## Work function and density of states near the Fermi level of films with (100) faces

VASP 6.6.1 calculations at the PBEsol level gave the work function and density of states near the Fermi level of the 12 films with (100) faces listed here. All calculations use structures relaxed earlier with LDA.

```json
[
  {"crystal": "InAu3(100)", "crystal structure": "Pmmn", "film": "9.4 Å", "work function (eV)": 4.936, "DOS within 0.2 eV of the Fermi level (states/eV per atom)": 0.400},
  {"crystal": "Ni6Pt(100)", "crystal structure": "C2/m", "film": "14.9 Å", "work function (eV)": 4.819, "DOS within 0.2 eV of the Fermi level (states/eV per atom)": 1.625},
  {"crystal": "NiAs2(100)", "crystal structure": "Pnnm", "film": "11.7 Å", "work function (eV)": 4.776, "DOS within 0.2 eV of the Fermi level (states/eV per atom)": 0.311},
  {"crystal": "Nb2AsP(100)", "crystal structure": "Imm2", "film": "10.0 Å", "work function (eV)": 4.621, "DOS within 0.2 eV of the Fermi level (states/eV per atom)": 0.589},
  {"crystal": "CoGe(100)", "crystal structure": "C2/m", "film": "16.9 Å", "work function (eV)": 4.566, "DOS within 0.2 eV of the Fermi level (states/eV per atom)": 0.639},
  {"crystal": "WMoSi4(100)", "crystal structure": "C2/m", "film": "11.7 Å", "work function (eV)": 4.489, "DOS within 0.2 eV of the Fermi level (states/eV per atom)": 0.390},
  {"crystal": "TaW(100)", "crystal structure": "Cmmm", "film": "11.1 Å", "work function (eV)": 4.138, "DOS within 0.2 eV of the Fermi level (states/eV per atom)": 1.068},
  {"crystal": "TiGe2(100)", "crystal structure": "Fddd", "film": "6.2 Å", "work function (eV)": 4.084, "DOS within 0.2 eV of the Fermi level (states/eV per atom)": 0.865},
  {"crystal": "Nb2W3Mo2(100)", "crystal structure": "C2/m", "film": "4.9 Å", "work function (eV)": 3.991, "DOS within 0.2 eV of the Fermi level (states/eV per atom)": 1.351},
  {"crystal": "Ta5VC6(100)", "crystal structure": "C2/m", "film": "13.2 Å", "work function (eV)": 3.679, "DOS within 0.2 eV of the Fermi level (states/eV per atom)": 0.313},
  {"crystal": "Hf2Ta3(100)", "crystal structure": "C2/m", "film": "13.8 Å", "work function (eV)": 3.420, "DOS within 0.2 eV of the Fermi level (states/eV per atom)": 1.179},
  {"crystal": "ZrTiN(100)", "crystal structure": "Pmn2_1", "film": "7.8 Å", "work function (eV)": 3.100, "DOS within 0.2 eV of the Fermi level (states/eV per atom)": 0.819}
]
```

- The largest work function belongs to InAu3(100), the smallest to ZrTiN(100).
- Knowing the density of states near the Fermi level of a crystal in this table says little about its work function.
- The work function of NiAs2(100) is 4.776 eV, that of Ta5VC6(100) 3.679 eV, although their density of states near the Fermi level is nearly the same (0.311 states/eV per atom against 0.313 states/eV per atom).